Calculations with PBEsol in the unnamed code supplied the defect formation energy, maximum gap near the Fermi level, outward shift of the neighbours and maximum shift of a host atom of the 8 point defects in crystals that contain oxygen shown in the table.

```
crystal  crystal structure                                             defect  defect formation energy (eV)  max. gap near the Fermi level (eV)  mean outward shift of neighbours (Å)  max. shift of a host atom (Å)
HfO2                P2_1/c          O vacancy (4-fold site), cell of 23 atoms                           1.0                               2.182                                -0.005                            0.0
HfTiO4                P2_1          O vacancy (site 1 of 4), cell of 23 atoms                           5.6                               2.319                                 0.029                            0.1
LuAsO4            I4_1/amd                       Lu vacancy, cell of 47 atoms                          16.0                               3.666                                 0.104                            0.2
Li5TaO5               C2/m  Ta-on-Li antisite (site 2 of 3), cell of 33 atoms                           4.1                               2.527                                 0.006                            0.3
CaZnO2                P3m1  Zn-on-Ca antisite (site 1 of 3), cell of 36 atoms                           2.6                               1.408                                -0.191                            0.3
Ag2BiO3                 Pc         Ag vacancy (site 1 of 4), cell of 23 atoms                           0.8                               0.929                                 0.191                            0.3
Na2WO4              spinel                 Na-on-W antisite, cell of 56 atoms                          15.8                               4.013                                 0.370                            0.4
MgV2O6                Amm2          O vacancy (1-fold site), cell of 35 atoms                           3.7                               1.139                                 0.695                            0.7
```

The Na-on-W antisite in Na2WO4 shows the largest maximum gap near the Fermi level in the table (4.013 eV), while the Ag vacancy in Ag2BiO3 shows the smallest maximum gap near the Fermi level (0.929 eV). The maximum gap near the Fermi level and the defect formation energy tend to rise together in this table. Take the O vacancy in HfO2 and the O vacancy in MgV2O6. The maximum gap near the Fermi level of the O vacancy in HfO2 is larger, 2.182 eV against 1.139 eV, but its defect formation energy, 1.0 eV, is lower than that of the O vacancy in MgV2O6, 3.7 eV.